### Table of density and mean nearest-neighbour distance for crystals that contain indium

This entry covers 7 crystals that contain indium. Their density and mean nearest-neighbour distance were calculated with SevenNet-0+D3(BJ), using SevenNet. The mean atomic mass needs no calculation. The formula fixes it.

| crystal | structure | mean atomic mass (u) | density (g/cm³) | mean nearest-neighbour distance (Å) |
|---|---|---|---|---|
| AlIn2Se3 | P1 | 82.26 | 4.86 | 2.51 |
| Y2ScInN4 | R3m | 49.20 | 6.21 | 2.34 |
| In2SeS | R3m | 85.17 | 5.02 | 2.59 |
| AlGaIn2AsP3 | Pmm2 | 61.77 | 4.40 | 2.43 |
| Al5InAs3P3 | P1 | 47.28 | 3.53 | 2.40 |
| ZnIn2Se4 | Aem2 | 87.27 | 5.41 | 2.54 |
| YInN2 | P2_1/m | 57.94 | 7.06 | 2.34 |

Sorting by mean atomic mass roughly sorts by mean nearest-neighbour distance in the same direction. The match is not exact. YInN2 and Al5InAs3P3 do not fit the tendency. The mean atomic mass is 57.94 u for YInN2 and 47.28 u for Al5InAs3P3. The mean nearest-neighbour distance is 2.34 Å for YInN2 and 2.40 Å for Al5InAs3P3, so the mean nearest-neighbour distance of YInN2 is smaller.